For 10 oxygen interstitials, the table reports the gap between filled and empty levels and defect formation energy. These are calculated values: VASP 6.6.1 was used with PBEsol throughout.

```
crystal  crystal structure                                                                   defect  gap between filled and empty levels (eV)  defect formation energy (eV)
ZnO               P4_2/mnm  O interstitial, +3% biaxial strain in the (001) plane, cell of 33 atoms                                      0.79                         1.149
MgO               wurtzite                                         O interstitial, cell of 37 atoms                                      3.18                         6.710
AlP               wurtzite                                         O interstitial, cell of 49 atoms                                      1.64                        -1.898
Ag2BiO3                 Pc                                         O interstitial, cell of 25 atoms                                      0.00                         0.712
Ge3N4               P6_3/m                                         O interstitial, cell of 29 atoms                                      1.75                         0.942
HfSiO4              Pmn2_1                                         O interstitial, cell of 49 atoms                                      2.76                         1.723
MoO3                  Pnna                                         O interstitial, cell of 33 atoms                                      1.33                         4.056
BaMnO3    cubic perovskite                                         O interstitial, cell of 41 atoms                                      0.08                         2.287
Sc2O3                 R-3c                                         O interstitial, cell of 41 atoms                                      3.82                         1.159
CaMgO2                R-3m                                         O interstitial, cell of 29 atoms                                      4.21                         1.562
```

Knowing the defect formation energy of a crystal in this set does not tell you much about its gap between filled and empty levels. With a defect formation energy of 1.149 eV for the O interstitial in ZnO and 1.159 eV for the O interstitial in Sc2O3, the two are close in this respect. Their gap between filled and empty levels, however, differs clearly, at 0.79 eV against 3.82 eV.

The energies listed are for neutral defects. Atoms added or removed are exchanged with the pure elements.